## Point defects in crystals that contain phosphorus, calculated maximum atomic spin moment, distance to the site's neighbours and gap between filled and empty levels

Listed below are 9 point defects in crystals that contain phosphorus with their maximum atomic spin moment, distance to the site's neighbours and gap between filled and empty levels, as computed with r2SCAN in the unnamed plane-wave code.

```
crystal    crystal structure                             defect  max. spin moment of an atom (μB)  mean distance to neighbours (Å)  gap between filled and empty levels (eV)
MgGeP2                 I-42d                             10% Ag                              0.12                           2.4953                                      0.00
ZrTiP2Cl2                  –  Ga-doped, sheet, cell of 36 atoms                              0.16                           2.9958                                      0.39
CdSiP2                 I-42d         Bi-doped, cell of 40 atoms                              0.19                           2.7676                                      0.00
Na4HgP2                 R-3m         Ge-doped, cell of 28 atoms                              0.19                           2.4834                                      0.00
ZrP2S6                P4_2/m         Pb-doped, cell of 36 atoms                              0.36                           2.6104                                      0.78
Li2PNO2               Cmc2_1         Sn-doped, cell of 36 atoms                              0.47                           1.9732                                      0.38
GaP              zinc blende          W-doped, cell of 32 atoms                              0.55                           2.3432                                      0.00
Al2AsP                 P-4m2         Ti-doped, cell of 32 atoms                              0.75                           2.4470                                      0.45
InP                 wurtzite         Nb-doped, cell of 36 atoms                              1.17                           2.4807                                      0.50
```

In general, the maximum atomic spin moment is smaller where the distance to the site's neighbours is larger. Nb-doped InP and Sn-doped Li2PNO2 are one exception. Nb-doped InP has the larger distance to the site's neighbours of the two, 2.4807 Å compared with 1.9732 Å, while its maximum atomic spin moment, 1.17 μB, is larger than that of Sn-doped Li2PNO2, 0.47 μB. In addition, Bi-doped CdSiP2 has a larger distance to the site's neighbours than MgGeP2 with 10% Ag (2.7676 Å and 2.4953 Å, respectively) but a larger maximum atomic spin moment (0.19 μB and 0.12 μB, respectively), which constitutes a further exception.